# Calculated mean nearest-neighbour distance, shear modulus and transverse speed of sound for crystals of space group C2/m

This table covers 9 crystals of space group C2/m. Their mean nearest-neighbour distance, shear modulus and transverse speed of sound come from EAM calculations run in LAMMPS.

\begin{tabular}{lrrr}
\hline
crystal & mean nearest-neighbour distance (Å) & shear modulus (GPa) & transverse speed of sound (km/s) \\
\hline
Mg2Ag5 & 2.93 & 19 & 1.575 \\
CoCu2Ag & 2.59 & 30 & 1.798 \\
AgAuPd2 & 2.79 & 39 & 1.688 \\
NiPd & 2.57 & 44 & 2.062 \\
Fe3CoNi2 & 2.51 & 48 & 2.394 \\
Fe5CoNi4 & 2.51 & 50 & 2.436 \\
Ni12PdPt2 & 2.49 & 67 & 2.423 \\
Ni2Mo3 & 2.59 & 76 & 2.844 \\
TiMo6 & 2.71 & 108 & 3.409 \\
\hline
\end{tabular}

The highest transverse speed of sound in the table belongs to TiMo6, at 3.409 km/s, and the lowest to Mg2Ag5, at 1.575 km/s. In most pairs, the crystal with the higher transverse speed of sound also has the higher shear modulus. CoCu2Ag and AgAuPd2 run against this tendency: CoCu2Ag has the higher transverse speed of sound (1.798 km/s against 1.688 km/s), yet its shear modulus is lower, 30 GPa against 39 GPa. Averaged over the 3 crystals that contain silver, the transverse speed of sound is 1.687 km/s, against 2.595 km/s for the rest.